## Computed band gap and effective electron mass for a set of crystals of three elements

We calculated the band gap and effective electron mass of 6 crystals of three elements with PBEsol+D3(BJ) in Quantum ESPRESSO. The results are collected in the table below. All structures had first been relaxed with PBE. The properties were then calculated with another method.

```json
[
  {"crystal": "GaAl3As4", "structure": "P-43m", "band gap (eV)": 0.930, "electron mass (mₑ)": 0.14},
  {"crystal": "MgZnO2", "structure": "P3m1", "band gap (eV)": 1.647, "electron mass (mₑ)": 0.24},
  {"crystal": "LiGaC", "structure": "P6_3/mmc", "band gap (eV)": 1.055, "electron mass (mₑ)": 0.27},
  {"crystal": "Ca3PI3", "structure": "Pm-3m", "band gap (eV)": 1.283, "electron mass (mₑ)": 0.37},
  {"crystal": "K3SbTe4", "structure": "R3c", "band gap (eV)": 0.312, "electron mass (mₑ)": 0.45},
  {"crystal": "Ca3PCl3", "structure": "Pm-3m", "band gap (eV)": 1.770, "electron mass (mₑ)": 0.45}
]
```

There is no clear trend linking the band gap to the effective electron mass in this set of crystals.

PBEsol+D3(BJ) usually gives band gaps that are smaller than measured ones.